## Table of distance to the site's neighbours and density of states near the Fermi level for point defects in crystals that contain arsenic

Here is a table of 9 point defects in crystals that contain arsenic with their distance to the site's neighbours and density of states near the Fermi level, all calculated with PBEsol in VASP 6.6.1.

| crystal | crystal structure | defect | mean distance to neighbours (Å) | DOS within 0.4 eV of the Fermi level (states/eV per atom) |
|---|---|---|---|---|
| LiFeAs | P4/nmm | 25% Ga | 2.658 | 0.6 |
| SrPd2As2 | I4/mmm | Ge-doped, cell of 25 atoms | 2.496 | 0.4 |
| Zn2Ni2SbAs | P4mm | Ga-doped, cell of 24 atoms | 2.658 | 0.4 |
| InB2AsP2 | I-4m2 | C-doped, cell of 30 atoms | 1.636 | 0.1 |
| Cu3AsS4 | P-43m | Cl-doped, cell of 32 atoms | 2.504 | 0.4 |
| FeNiAs4 | R-3m | Ge-doped, cell of 24 atoms | 2.478 | 0.6 |
| In3AsP2 | I4/mmm | Zn-doped, cell of 30 atoms | 2.651 | 0.5 |
| AlGa3As2N2 | P3m1 | 25% Te | 3.211 | 0.2 |
| Pd2As | P-62m | Si-doped, cell of 27 atoms | 2.531 | 0.5 |

Comparing the distance to the site's neighbours with the density of states near the Fermi level across the table, no obvious trend shows up.